**Density, formation energy and mean nearest-neighbour distance for a set of crystals of space group Fm-3m**

The table below gives density, formation energy and mean nearest-neighbour distance for 16 crystals of space group Fm-3m, calculated with MACE-MPA-0 using MACE 0.3.16. The mean atomic mass is included for reference. It follows from the formula and involves no calculation of the crystal.

\begin{tabular}{lrrrr}
\hline
crystal & mean atomic mass (u) & density (g/cm³) & formation energy (eV/atom) & mean nearest-neighbour distance (Å) \\
\hline
Cd6Mo & 110 & 8.3 & 0.1761 & 3.003 \\
NbAu3 & 171 & 15.8 & -0.0016 & 2.858 \\
TiW3 & 150 & 15.5 & -0.0696 & 2.754 \\
Ni3Sn & 74 & 9.4 & -0.1313 & 2.566 \\
RuPb2BiO6 & 82 & 8.9 & -1.0739 & 2.203 \\
Rb2InCuCl6 & 56 & 3.5 & -1.4415 & 2.767 \\
Ba2ScNbS6 & 60 & 4.1 & -1.5908 & 2.670 \\
Li6HgCl8 & 35 & 3.0 & -1.6485 & 2.629 \\
Li6NiCl8 & 26 & 2.3 & -1.6710 & 2.507 \\
BaSn2PbO6 & 68 & 7.9 & -1.9237 & 2.247 \\
BaBiO3 & 79 & 7.6 & -1.9578 & 2.395 \\
Ca2GaOsO6 & 44 & 6.1 & -2.0872 & 2.113 \\
Ca2AlRuO6 & 30 & 4.5 & -2.4192 & 2.052 \\
Sr2NbGaO6 & 43 & 5.6 & -2.7955 & 2.161 \\
NaLaHf2O6 & 61 & 7.4 & -3.3410 & 2.221 \\
Ba2ZrHfO6 & 64 & 7.0 & -3.4538 & 2.281 \\
\hline
\end{tabular}

The mean nearest-neighbour distance ranges from 2.052 Å for Ca2AlRuO6 to 3.003 Å for Cd6Mo. As a rule, the mean nearest-neighbour distance is larger where the formation energy is higher. This is a tendency, not a strict law. Compare RuPb2BiO6 with Li6NiCl8. Although RuPb2BiO6 has the higher formation energy (-1.0739 eV/atom, against -1.6710 eV/atom), its mean nearest-neighbour distance of 2.203 Å is smaller than the 2.507 Å of Li6NiCl8.